Crystals of two elements: calculated minimum optical phonon frequency, longitudinal speed of sound and density

Listed below are minimum optical phonon frequency, longitudinal speed of sound and density for 8 crystals of two elements. None of the values is measured, since all come from PET-OMat-S calculations in UPET.

| crystal | min. optical phonon at Γ (cm⁻¹) | longitudinal speed of sound (km/s) | density (g/cm³) |
|---|---|---|---|
| NbW5 (Cmmm) | 62 | 5.02 | 17.01 |
| ReMo2 (Fmmm) | 96 | 5.59 | 13.46 |
| HfCo3 (R-3m) | 70 | 4.43 | 11.55 |
| Fe3Pt (Cu3Au type) | 132 | 4.00 | 11.53 |
| Cu3Rh (R-3m) | 78 | 5.09 | 9.70 |
| MnCo3 (P4/mmm) | 190 | 5.42 | 8.43 |
| V3S2 (R32) | 167 | 6.34 | 5.01 |
| SiC (wurtzite) | 256 | 12.01 | 3.17 |

Crystals with a higher density tend to have a lower minimum optical phonon frequency. One exception concerns ReMo2 and HfCo3. Of the two, ReMo2 has the higher density, at 13.46 g/cm³ compared with 11.55 g/cm³. Its minimum optical phonon frequency of 96 cm⁻¹ is nevertheless higher than the 70 cm⁻¹ found for HfCo3. NbW5 shows the highest density in the table, with 17.01 g/cm³. SiC lies at the other end, with 3.17 g/cm³.